### Calculated effective electron mass, effective hole mass and minimum direct gap for crystals of four elements

Using GPAW with r2SCAN, we computed the effective electron mass, effective hole mass and minimum direct gap of 11 crystals of four elements. The table gives the values. The structures used here had been relaxed beforehand with PBEsol.

| crystal | structure | electron mass (mₑ) | hole mass (mₑ) | minimum direct gap (eV) |
|---|---|---|---|---|
| CsLiTa2O6 | R3m | 0.728 | 1.616 | 3.163 |
| KLuHf2Se6 | Amm2 | 0.620 | 0.721 | 1.201 |
| LaMg2Te3F | P-6m2 | 0.452 | 0.479 | 1.858 |
| Lu2AlGaO6 | R3 | 0.414 | 1.908 | 4.207 |
| MgZnSi2O6 | R3 | 0.399 | 2.151 | 5.563 |
| YScGaN3 | P3m1 | 0.376 | 0.680 | 2.229 |
| CsSr2AsCl2 | P-6m2 | 0.366 | 0.898 | 0.754 |
| Al2GaBN4 | Pm | 0.350 | 0.677 | 4.303 |
| Sc2AlInN4 | Pmmm | 0.333 | 0.413 | 1.296 |
| BaLiGaP2 | I-4m2 | 0.319 | 0.316 | 0.761 |
| MgZn2TeS2 | P3m1 | 0.199 | 0.317 | 1.011 |

As a tendency, a larger effective hole mass went with a larger effective electron mass in this table. Comparing CsSr2AsCl2 with LaMg2Te3F gave an exception. CsSr2AsCl2 had a larger effective hole mass, 0.898 mₑ against 0.479 mₑ, and still an effective electron mass that was smaller, 0.366 mₑ against 0.452 mₑ. The 3 crystals that contain oxygen had a mean effective hole mass of 1.892 mₑ, the others one of 0.563 mₑ. MgZnSi2O6 came out with the largest effective hole mass, 2.151 mₑ, while BaLiGaP2 had the smallest effective hole mass, 0.316 mₑ. The calculations did not establish that every crystal here can be made. Several are so far only on paper.